**Calculated density of states near the Fermi level and work function for films with (110) faces**

The 8 films with (110) faces in this table are compared by density of states near the Fermi level and work function. The calculations used BLYP and were run in SIESTA. Before these calculations, the structures had been relaxed with a different method, PBE.

```
crystal         crystal structure    film  DOS within 0.2 eV of the Fermi level (states/eV per atom)  work function (eV)
CrCo2Si(110)              Heusler   4.0 Å                                                        1.2                3.98
Fe2CoPd(110)               P4/mmm   7.8 Å                                                        0.9                4.04
HfTaC2(110)                P4/mmm   6.8 Å                                                        0.3                2.82
ScHfCo2(110)              Heusler   8.9 Å                                                        0.7                3.10
Al3NiCuIr(110)               P4mm   4.2 Å                                                        0.5                4.24
Fe4Co(110)                   I4/m   9.0 Å                                                        0.8                3.32
Al4W(110)                    I4/m   4.6 Å                                                        0.8                3.32
MnPtSb(110)          half-Heusler  11.0 Å                                                        0.4                4.08
```

In this set of crystals, work function and density of states near the Fermi level appear to be unrelated. Among the 4 crystals that contain cobalt, the density of states near the Fermi level averages 0.9 states/eV per atom, and among the others it averages 0.5 states/eV per atom.